# Table of work function and density of states near the Fermi level for films that contain tungsten

The table lists the work function and density of states near the Fermi level of 6 films that contain tungsten. All values were calculated with optB88-vdW in SIESTA. The crystal structures were relaxed with r2SCAN before these calculations.

```
crystal       crystal structure    film  work function (eV)  DOS within 0.2 eV of the Fermi level (states/eV per atom)
Ti5Ru4W(101)             P4/mmm   9.0 Å                3.33                                                        0.7
V4W3(001)                I4/mmm  10.6 Å                3.74                                                        1.4
AlWMo(100)                 I4mm   4.8 Å                3.76                                                        1.0
Ta3WMo2(110)             P4/mmm   9.0 Å                4.36                                                        0.9
WMo(010)                   Cmme   8.9 Å                4.53                                                        0.9
AuW(110)              CsCl type   9.0 Å                5.06                                                        1.2
```

In this table, the work function and the density of states near the Fermi level do not seem to be related. The largest work function belongs to AuW(110), with 5.06 eV. The smallest work function belongs to Ti5Ru4W(101), with 3.33 eV.